## Results on change in volume per atom, maximum gap near the Fermi level and distance to the site's neighbours for point defects in crystals that contain iodine

Listed below are the change in volume per atom, maximum gap near the Fermi level and distance to the site's neighbours of 9 point defects in crystals that contain iodine. All values are calculated, with PBE as the method and VASP as the program.

```
crystal     crystal structure                      defect  change in volume (%)  max. gap near the Fermi level (eV)  mean distance to neighbours (Å)
Li4IN                    R-3m                      25% Ni                 −2.86                               0.811                            1.808
GaCuI4                    I-4  Sn-doped, cell of 30 atoms                  2.78                               1.168                            2.936
In2IBr                   Amm2   S-doped, cell of 24 atoms                 −3.12                               0.903                            2.628
Ba2I2O                   Ibam                    12.5% Se                 −1.55                               2.257                            3.823
Cs2SnI3Br3               Fmm2                     8.33% S                  0.17                               0.700                            2.456
Cu5AgI6                    Pm                    8.33% Te                 −0.52                               1.042                            2.557
KI                  rock salt  Se-doped, cell of 32 atoms                 −0.82                               3.250                            3.510
TlI                 rock salt   S-doped, cell of 32 atoms                 −3.82                               1.935                            3.084
Sr2H3I                  P-3m1  Te-doped, cell of 24 atoms                 −0.57                               2.188                            3.796
```

The values of distance to the site's neighbours are bounded by those of Ba2I2O with 12.5% Se and Li4IN with 25% Ni, at 3.823 Å and 1.808 Å respectively. A larger maximum gap near the Fermi level is, for the most part, accompanied by a larger distance to the site's neighbours. Li4IN with 25% Ni and Cs2SnI3Br3 with 8.33% S form an exception: the larger maximum gap near the Fermi level belongs to Li4IN with 25% Ni (0.811 eV, compared with 0.700 eV), whereas its distance to the site's neighbours (1.808 Å) is smaller than that of Cs2SnI3Br3 with 8.33% S (2.456 Å).